**Band gap, formation energy and mean nearest-neighbour distance for a set of crystals that contain tellurium**

Calculations with r2SCAN, performed in GPAW 26.7.0, yield the band gap, formation energy and mean nearest-neighbour distance of the 10 crystals that contain tellurium listed below. Mean atomic masses are included for reference. They are fixed by the formula and are not calculated quantities.

| crystal | mean atomic mass (u) | band gap (eV) | formation energy (eV/atom) | mean nearest-neighbour distance (Å) |
|---|---|---|---|---|
| Hg2Pb2Te3Se (Fmm2) | 160 | 0.26 | -0.2308 | 2.8364 |
| CdCu2SiTe4 (I-42m) | 97 | 0.75 | -0.2414 | 2.5930 |
| ZnAl2Te4 (I-4) | 90 | 2.14 | -0.5821 | 2.6387 |
| Ag2Te (P2_1/c) | 114 | 0.00 | -0.0915 | 2.8624 |
| CdTe (P3_121) | 120 | 0.61 | -0.4654 | 2.8626 |
| TaNbTeC (Imm2) | 103 | 0.00 | -0.0598 | 2.4393 |
| PdPtTe4 (P2_1/c) | 135 | 0.00 | -0.2927 | 2.7291 |
| Ga2TeSeS (Cc) | 76 | 2.25 | -0.6735 | 2.3927 |
| YAgTe2 (P-42_1m) | 113 | 1.12 | -1.1065 | 2.9280 |
| SnPbTeS (P4/mmm) | 121 | 0.00 | -0.3852 | 3.0863 |

The formation energy ranges from -1.1065 eV/atom for YAgTe2 to -0.0598 eV/atom for TaNbTeC. The formation energy and the band gap tend to move in opposite directions across the table. A counterexample is provided by Hg2Pb2Te3Se and SnPbTeS. The formation energy is -0.2308 eV/atom for Hg2Pb2Te3Se and -0.3852 eV/atom for SnPbTeS, so that of Hg2Pb2Te3Se is higher. The band gap is 0.26 eV for Hg2Pb2Te3Se and 0.00 eV for SnPbTeS, so that of Hg2Pb2Te3Se is larger. Not all of these crystals are necessarily accessible in practice. Calculations of this kind do not settle the question, and some of the crystals exist only on paper.